# Outward shift of the neighbours, density of states near the Fermi level and defect formation energy across point defects in crystals that contain bismuth

This table covers 10 point defects in crystals that contain bismuth. It shows outward shift of the neighbours, density of states near the Fermi level and defect formation energy. These were computed with r2SCAN, using the unnamed code.

\begin{tabular}{lrrrrr}
\hline
crystal & crystal structure & defect & mean outward shift of neighbours (Å) & DOS within 0.4 eV of the Fermi level (states/eV per atom) & defect formation energy (eV) \\
\hline
Ba6Bi3O2 & I4/mmm & O vacancy, cell of 32 atoms & 0.3 & 0.463 & 3.90 \\
CuBi & NiAs type & Bi-on-Cu antisite, cell of 32 atoms & 0.2 & 0.424 & 1.76 \\
NiBi & NiAs type & Bi-on-Ni antisite, cell of 32 atoms & 0.2 & 0.564 & 2.40 \\
Ca6SiBiN2 & Fm-3m & Ca vacancy, cell of 39 atoms & 0.1 & 0.588 & 4.20 \\
Mg2BiO4 & spinel & O vacancy, cell of 27 atoms & 0.1 & 0.195 & 1.22 \\
Pd9Sn2Bi & P4/mmm & Sn-on-Pd antisite (site 3 of 4), cell of 24 atoms & 0.0 & 0.512 & 1.90 \\
IrBiO4 & C2/c & Ir-on-Bi antisite, cell of 36 atoms & 0.0 & 0.511 & 3.03 \\
Ag3BiTe4 & C2/m & Ag-on-Te antisite (next to 5 Ag and 1 Bi), cell of 24 atoms & -0.1 & 0.405 & 1.07 \\
Ba3FeBi2O9 & P-3m1 & O vacancy (next to 2 Bi), cell of 29 atoms & -0.2 & 0.106 & 1.85 \\
AlGaBi2 & P3m1 & Al vacancy, cell of 35 atoms & -0.3 & 0.232 & 1.34 \\
\hline
\end{tabular}

Sort the crystals by defect formation energy. The density of states near the Fermi level then mostly rises along the list. So a higher defect formation energy tends to go with a higher density of states near the Fermi level. The tendency does not hold for the O vacancy in Ba3FeBi2O9 and the Ag-on-Te antisite in Ag3BiTe4. The defect formation energy is 1.85 eV for the O vacancy in Ba3FeBi2O9 and 1.07 eV for the Ag-on-Te antisite in Ag3BiTe4. The density of states near the Fermi level is 0.106 states/eV per atom for the O vacancy in Ba3FeBi2O9 and 0.405 states/eV per atom for the Ag-on-Te antisite in Ag3BiTe4, so lower for the O vacancy in Ba3FeBi2O9. A further exception is the O vacancy in Ba6Bi3O2 compared with the Bi-on-Ni antisite in NiBi. The O vacancy in Ba6Bi3O2 has a higher defect formation energy (3.90 eV vs. 2.40 eV), but its density of states near the Fermi level is lower (0.463 states/eV per atom vs. 0.564 states/eV per atom). The Ca vacancy in Ca6SiBiN2 has the highest density of states near the Fermi level, at 0.588 states/eV per atom. The O vacancy in Ba3FeBi2O9 has the lowest, at 0.106 states/eV per atom.

The defects are neutral. Their energies are for atoms exchanged with the pure elements.